# Lattice parameter a and formation energy of crystals of space group P3m1 that contain tellurium

The lattice parameter a and formation energy of 8 crystals of space group P3m1 that contain tellurium were calculated with rev-vdW-DF2. The program was VASP 6.6.1. The results are in the table.

```
crystal,a (Å),formation energy (eV/atom)
WMo2SnTe8,3.55,-0.1112
Ge3Te2Se,4.13,-0.1470
Ga3In5Te8,4.25,-0.2864
GaIn3Te2SeS,4.10,-0.3726
V4Te5Se3,3.48,-0.4449
Ga4TeSe2S,3.83,-0.5110
WMoTeS3,3.25,-0.7549
Nb4TeSe4S3,3.42,-0.9260
```

The formation energy and the lattice parameter a mostly rise together. A crystal with a higher formation energy usually has a larger lattice parameter a. The trend has exceptions. One is WMo2SnTe8. Its formation energy is −0.1112 eV/atom, above the −0.2864 eV/atom of Ga3In5Te8. But its lattice parameter a, 3.55 Å, is smaller than the 4.25 Å of Ga3In5Te8. 4 crystals in the table contain sulfur. Their mean formation energy is −0.6411 eV/atom. The other crystals have a mean formation energy of −0.2474 eV/atom.